The table below lists the distance to the site's neighbours and change in volume per atom of 7 point defects in crystals that contain nitrogen, all calculated with PET-OMat-S in UPET.

| crystal | crystal structure | defect | mean distance to neighbours (Å) | change in volume (%) |
|---|---|---|---|---|
| AlGa7N8 | P3m1 | 3.57% Mg | 2.03 | 0.41 |
| WMoN2 | Pmm2 | Nb-doped, cell of 32 atoms | 2.22 | 0.44 |
| VFeN2 | P-4m2 | Mn-doped, cell of 32 atoms | 1.87 | -0.88 |
| Mg2SiSnN4 | I-4 | 10% In, +3% biaxial strain in the (001) plane | 2.23 | 1.42 |
| AlN | zinc blende | 3.7% Co | 1.96 | 0.35 |
| As2PN5 | Cm | 25% Ge | 1.82 | -0.14 |
| MoN | P6_3mc | Nb-doped, cell of 32 atoms | 2.22 | 0.66 |

Of all the crystals listed, Mg2SiSnN4 with 10% In has the largest change in volume per atom, 1.42 %, while Mn-doped VFeN2 has the smallest, -0.88 %. There is a clear tendency here: where the change in volume per atom is larger, the distance to the site's neighbours is usually larger too. Compare As2PN5 with 25% Ge and Mn-doped VFeN2. As2PN5 with 25% Ge has the larger change in volume per atom, -0.14 % against -0.88 %. But its distance to the site's neighbours, 1.82 Å, is smaller than the 1.87 Å of Mn-doped VFeN2.